**Table of defect formation energy, maximum shift of a host atom and outward shift of the neighbours for point defects in crystals that contain copper**

For 18 point defects in crystals that contain copper, the table gives the defect formation energy, maximum shift of a host atom and outward shift of the neighbours as calculated with PET-OMAD-S in UPET.

```
crystal     crystal structure                                                                        defect  defect formation energy (eV)  max. shift of a host atom (Å)  mean outward shift of neighbours (Å)
Mg3Cu5                   C222                         Mg vacancy (next to 10 Cu and 2 Mg), cell of 31 atoms                          1.23                          0.626                                -0.095
LiCu2P2                I4/mmm                                            P-on-Li antisite, cell of 25 atoms                          3.07                          0.343                                 0.021
BaCu3O4                  Cmmm                                    Cu vacancy (site 2 of 2), cell of 31 atoms                          1.08                          0.248                                 0.211
AlInCu2O4                P2/m                                           In-on-Al antisite, cell of 32 atoms                          3.73                          0.227                                 0.202
ScInCu2O4               P-3m1   Sc-on-Cu antisite, −1% biaxial strain in the (0001) plane, cell of 32 atoms                         -1.84                          0.184                                 0.112
In5CuSe8                F-43m                             Cu-on-In antisite (4-fold site), cell of 28 atoms                          1.57                          0.160                                -0.160
LaGa3Cu                  I4mm                                    Ga vacancy (5-fold site), cell of 24 atoms                          1.20                          0.157                                -0.130
In4CuAg                  I422                                                  Ag vacancy, cell of 23 atoms                          0.38                          0.138                                -0.107
ZnCu2GeTe4              I-42m  Cu-on-Ge antisite, −0.5% biaxial strain in the (001) plane, cell of 32 atoms                          0.62                          0.138                                -0.112
Cu2Sb                  P4/nmm                                           Cu-on-Sb antisite, cell of 24 atoms                          0.89                          0.136                                -0.070
Al2CuRu                  Amm2                    Ru vacancy (next to 8 Al, 3 Cu and 3 Ru), cell of 23 atoms                          1.81                          0.092                                -0.026
La4Cu3Bi8               P-4m2                                    Cu vacancy (site 1 of 3), cell of 29 atoms                         -0.03                          0.091                                -0.084
Al4Cu                    Immm                                                  Cu vacancy, cell of 34 atoms                          0.70                          0.065                                -0.008
InNi2CuSb                P3m1                                           In-on-Sb antisite, cell of 30 atoms                          0.17                          0.064                                 0.017
NiCuPd4Sn2               Pmmm                                           Pd-on-Sn antisite, cell of 32 atoms                          1.16                          0.057                                -0.012
CaCuP                P6_3/mmc                                                   P vacancy, cell of 23 atoms                          3.79                          0.050                                 0.050
ZnCu7                    P2/m                                    Cu vacancy (site 3 of 5), cell of 31 atoms                          1.21                          0.034                                -0.023
Cu3AgPt                   R3m                                           Ag-on-Pt antisite, cell of 35 atoms                          0.61                          0.021                                 0.013
```

The table places the Cu vacancy in BaCu3O4 at one end of the outward shift of the neighbours range, with 0.211 Å, and the Cu-on-In antisite in In5CuSe8 at the other, with -0.160 Å. The outward shift of the neighbours does not follow the defect formation energy in any clear way here. Defect energies on this page are for neutral defects, with atoms exchanged with the pure elements.